I calculated the change in volume per atom, density of states near the Fermi level and substitution energy of 16 hafnium-doped crystals with r2SCAN, using the unnamed code, and collected the results in the following table.

```
crystal    crystal structure                                                                defect  change in volume (%)  DOS within 0.4 eV of the Fermi level (states/eV per atom)  substitution energy (eV)
Ba5Ga5Sn               P-6m2                                            Hf-doped, cell of 33 atoms                  -3.5                                                      0.360                       2.2
LaTe               rock salt                                            Hf-doped, cell of 32 atoms                  -2.0                                                      0.709                       3.7
YGe3                    Cmcm                                            Hf-doped, cell of 32 atoms                  -2.0                                                      0.294                       1.0
Pa3Sb4                 I-43d                                            Hf-doped, cell of 28 atoms                  -1.1                                                      2.084                       0.7
Cu3SbSe4               I-42m                                            Hf-doped, cell of 32 atoms                  -0.5                                                      0.398                      -3.0
YZrN2                   R-3m                                            Hf-doped, cell of 28 atoms                  -0.3                                                      0.215                       0.0
ZrPdAs                 P-62m                                            Hf-doped, cell of 27 atoms                  -0.2                                                      0.568                       0.4
Ta2RuW                P4/mmm                                            Hf-doped, cell of 32 atoms                   0.4                                                      0.454                      -0.2
TaNbAl6                 Cmmm  Hf-doped, −0.75% biaxial strain in the (010) plane, cell of 32 atoms                   0.5                                                      0.174                       0.4
Ta3Nb2VC3               P3m1                                            Hf-doped, cell of 36 atoms                   0.6                                                      0.367                      -0.1
TiTaNb2C4               P2/m                                            Hf-doped, cell of 32 atoms                   0.7                                                      0.318                      -0.6
NbWCN                   Pmm2   Hf-doped, −4.5% biaxial strain in the (010) plane, cell of 32 atoms                   0.9                                                      0.184                      -0.8
Ru                       hcp                                            Hf-doped, cell of 36 atoms                   1.3                                                      0.808                      -0.5
TiCo2            cubic Laves                                            Hf-doped, cell of 24 atoms                   1.3                                                      1.310                      -0.1
TiC                rock salt                                            Hf-doped, cell of 32 atoms                   1.6                                                      0.136                       0.2
AlNi               CsCl type                                            Hf-doped, cell of 32 atoms                   4.4                                                      0.520                       3.1
```

Sorting the crystals by substitution energy did not bring them into any recognisable order of density of states near the Fermi level. Of all the crystals in the table, Hf-doped Pa3Sb4 had the highest density of states near the Fermi level (2.084 states/eV per atom), and Hf-doped TiC had the lowest density of states near the Fermi level (0.136 states/eV per atom). The defect energies were for neutral defects, with atoms exchanged with the pure elements.